## Crystals of four elements compared by band gap, mean nearest-neighbour distance and density

Below are the band gap, mean nearest-neighbour distance and density of 12 crystals of four elements. The values are results of LDA calculations carried out with VASP. Values of the mean atomic mass follow from the composition and were not obtained from the calculations.

| crystal | band gap (eV) | mean nearest-neighbour distance (Å) | mean atomic mass (u) | density (g/cm³) |
|---|---|---|---|---|
| WMoTe2Se2 (P-6m2) | 0.649 | 2.61 | 115 | 8.825 |
| GeSb2Te2Se2 (I-4m2) | 0.000 | 2.83 | 104 | 6.396 |
| AlIn3As3N (P3m1) | 0.000 | 2.38 | 76 | 5.548 |
| AlGa2InAs4 (Amm2) | 0.372 | 2.45 | 73 | 5.133 |
| BaLa2HfO6 (P2_1/c) | 3.714 | 2.16 | 69 | 7.339 |
| GaInAsN (R3m) | 0.000 | 2.22 | 68 | 6.237 |
| ZrHfMoN3 (P3m1) | 0.000 | 2.18 | 68 | 10.473 |
| CuPdSeO (R3m) | 0.000 | 2.05 | 66 | 7.995 |
| Co3PdPt2O6 (C2/m) | 0.000 | 1.90 | 64 | 10.816 |
| La2AlBiO6 (Fm-3m) | 0.716 | 2.08 | 61 | 7.606 |
| CaZr2PbO6 (P4/mmm) | 2.917 | 2.20 | 53 | 6.393 |
| NaLaZr2O6 (Amm2) | 3.347 | 2.11 | 44 | 5.382 |

A larger mean nearest-neighbour distance usually goes together with a higher mean atomic mass in this table. This does not hold for CaZr2PbO6 and CuPdSeO: CaZr2PbO6 has the larger mean nearest-neighbour distance of the two, 2.20 Å compared with 2.05 Å, while its mean atomic mass of 53 u is lower than the 66 u of CuPdSeO. Of all crystals in the table, GeSb2Te2Se2 has the largest mean nearest-neighbour distance, at 2.83 Å. Co3PdPt2O6 has the smallest, at 1.90 Å.